**Computed reflectance at 589 nm, onset of strong absorption and refractive index at 193 nm of crystals of three elements**

Below are 16 crystals of three elements with their reflectance at 589 nm, onset of strong absorption and refractive index at 193 nm. All values are calculated: r2SCAN (shifted to the HSE06 gap), run in VASP.

```
crystal	structure	reflectance at 589 nm (%)	onset of absorption above 10 per μm (eV)	refractive index at 193 nm
TiSnF6	Fm-3m	5.7	5.51	1.497
Si3Sn3N8	Pm	13.5	4.35	2.349
PbZrO3	cubic perovskite	18.1	4.11	2.740
AgGaS2	I4/mcm	20.9	3.44	2.595
AlCuS2	Pmn2_1	20.8	3.32	2.580
CsPbI3	Cmcm	15.7	3.30	1.438
TiSnCl6	Fm-3m	15.0	3.30	1.838
MgGeP2	I-42d	27.5	2.91	1.984
LaSeO	Cmce	21.9	2.90	2.417
Ge2PN3	P2_1	27.2	2.79	2.468
CaWS4	I4_1/a	27.5	2.46	2.164
Cu2GeS3	Cc	32.6	1.78	2.401
MoSiGe	P3_212	56.2	1.46	2.909
In12FeOs3	Amm2	43.5	1.46	1.163
Ge3Te2Se	I4/mmm	76.2	0.78	1.014
Ca3SiO	Pm-3m	32.9	0.72	1.024
```

The onset of strong absorption and the reflectance at 589 nm tend to move in opposite directions here. AgGaS2 and CsPbI3 go against this. AgGaS2 has the higher onset of strong absorption (3.44 eV against 3.30 eV), yet its reflectance at 589 nm is higher: 20.9 % against 15.7 %. I split the table: 5 crystals contain germanium, with a mean reflectance at 589 nm of 43.9 %. The rest have a mean of 21.4 %.